**Crystals of space group P3m1 that contain tellurium, calculated band gaps**

Below are band gaps of 7 crystals of space group P3m1 that contain tellurium. We calculated them with GPAW at the RPBE level. The crystal structures were relaxed beforehand with PBE. Mean atomic masses were not calculated. They were taken from the formulas.

```
crystal        band gap (eV)  mean atomic mass (u)
Mg5PbTe5Se              1.60                  87.1
MgCd2Te3                1.12                 105.3
Ge2SnTe2Se              0.61                  99.7
Ge8Sn4Te8SeS3           0.58                  93.8
Cd4Te3Se                0.47                 113.9
InCuTe2                 0.00                 108.4
Cd4Hg2Te5S              0.00                 126.7
```

The band gap and the mean atomic mass tend to move in opposite directions. MgCd2Te3 and Ge8Sn4Te8SeS3 go against this tendency. MgCd2Te3 has the larger band gap (1.12 eV against 0.58 eV), but its mean atomic mass is higher (105.3 u against 93.8 u).